Sheets that contain gallium: calculated mean nearest-neighbour distance, minimum direct gap and layer spacing

This table lists 8 sheets that contain gallium together with their mean nearest-neighbour distance, minimum direct gap and layer spacing, each computed with r2SCAN+D3(BJ)-ATM as implemented in the unnamed code.

| crystal | form | mean nearest-neighbour distance (Å) | minimum direct gap (eV) | layer spacing (Å) |
|---|---|---|---|---|
| Li3AlGa2S6 | 2 layers | 2.318 | 2.932 | 5.16 |
| GaInTeS | parallel, S over Ga | 2.588 | 1.439 | 8.34 |
| GaTeCl | 2 layers | 2.330 | 2.771 | 7.30 |
| GaInTe2 | 2 layers | 2.685 | 1.309 | 8.80 |
| GaSe | 3 layers | 2.445 | 1.866 | 8.10 |
| GaS | 4 layers | 2.328 | 2.470 | 7.81 |
| Ga2TeSe | 2 layers | 2.497 | 1.373 | 8.32 |
| Al2GaInTeSe3 | 4 layers | 2.491 | 1.295 | 8.44 |

The mean nearest-neighbour distance is largest for GaInTe2, at 2.685 Å, and smallest for Li3AlGa2S6, at 2.318 Å. In broad terms, the layer spacing tends to be larger where the mean nearest-neighbour distance is larger. GaInTeS and Al2GaInTeSe3 run counter to this tendency. The mean nearest-neighbour distance of GaInTeS (2.588 Å) exceeds that of Al2GaInTeSe3 (2.491 Å), whereas the layer spacing of GaInTeS (8.34 Å) is smaller than that of Al2GaInTeSe3 (8.44 Å). The mean nearest-neighbour distance of Li3AlGa2S6 (2.318 Å) is very close to that of GaS (2.328 Å), whereas their layer spacings are distinctly different, at 5.16 Å and 7.81 Å respectively.